**Computed values of mean nearest-neighbour distance and surface energy for films with (311) faces**

Using r2SCAN in the unnamed code, the mean nearest-neighbour distance and surface energy were calculated for 11 films with (311) faces, and these values make up the table below.

```
crystal     crystal structure    film  mean nearest-neighbour distance (Å)  surface energy (J/m²)
Cu2O(311)               Pn-3m   6.4 Å                                1.874                    1.0
CaF2(311)            fluorite   6.5 Å                                2.166                    1.0
CuAu3(311)         Cu3Au type   3.6 Å                                2.660                    1.1
Mg2Ge(311)       antifluorite  13.4 Å                                2.643                    1.3
Mg2Si(311)       antifluorite  22.9 Å                                2.665                    1.3
Pd3Sn(311)         Cu3Au type   4.8 Å                                2.651                    1.4
InPt3(311)         Cu3Au type   3.6 Å                                2.651                    1.6
Li2O(311)        antifluorite  18.0 Å                                1.906                    1.7
Cu3Pd(311)         Cu3Au type   5.5 Å                                2.495                    1.8
Al2Pt(311)       antifluorite  10.7 Å                                2.490                    1.9
FeNi3(311)         Cu3Au type   6.3 Å                                2.381                    2.7
```

Of all the crystals in the table, Mg2Si(311) has the largest mean nearest-neighbour distance at 2.665 Å, while Cu2O(311) has the smallest mean nearest-neighbour distance at 1.874 Å. The mean nearest-neighbour distance does not follow the surface energy in any obvious pattern across this set of crystals.